## Maximum shift of a host atom, defect formation energy and gap between filled and empty levels across a set of point defects in crystals that contain indium

Here we look at 10 point defects in crystals that contain indium. For each one, the maximum shift of a host atom, defect formation energy and gap between filled and empty levels were computed with LDA, using the unnamed code, and the results are collected in the table.

| crystal | crystal structure | defect | max. shift of a host atom (Å) | defect formation energy (eV) | gap between filled and empty levels (eV) |
|---|---|---|---|---|---|
| NaInW2O8 | P2 | W vacancy (4-fold site), cell of 23 atoms | 1.187 | 12.64 | 2.860 |
| Sc2InN3 | P-3m1 | Sc vacancy, +3% biaxial strain in the (0001) plane, cell of 23 atoms | 0.160 | 9.65 | 0.000 |
| AlGa2InO6 | R3 | In vacancy, cell of 39 atoms | 0.192 | 8.72 | 0.000 |
| Sc3InN4 | Pm-3m | In-on-Sc antisite, cell of 32 atoms | 0.085 | 4.68 | 0.365 |
| GaIn3SbP3 | R3m | Ga vacancy, cell of 31 atoms | 2.036 | 2.30 | 0.000 |
| Ga2In3As2P3 | Imm2 | Ga-on-P antisite (site 2 of 3), cell of 30 atoms | 0.072 | 2.12 | 0.000 |
| ScAlGaInO6 | R3 | Al-on-Sc antisite, cell of 40 atoms | 0.173 | 1.57 | 3.234 |
| Al2GaInN4 | I-4 | In-on-Ga antisite, cell of 40 atoms | 0.159 | 1.31 | 2.185 |
| Sc3Al3GaIn4BN12 | P3 | Li interstitial, cell of 25 atoms | 0.231 | 0.77 | 0.000 |
| AlGaInAs3 | Cm | In-on-Al antisite (site 2 of 2), cell of 36 atoms | 0.140 | 0.64 | 0.502 |

If you look for a link between defect formation energy and gap between filled and empty levels here, you will not find a clear one. Splitting the table helps here. Crystals that contain oxygen, 3 in all, average 2.031 eV in gap between filled and empty levels, and the rest average 0.436 eV.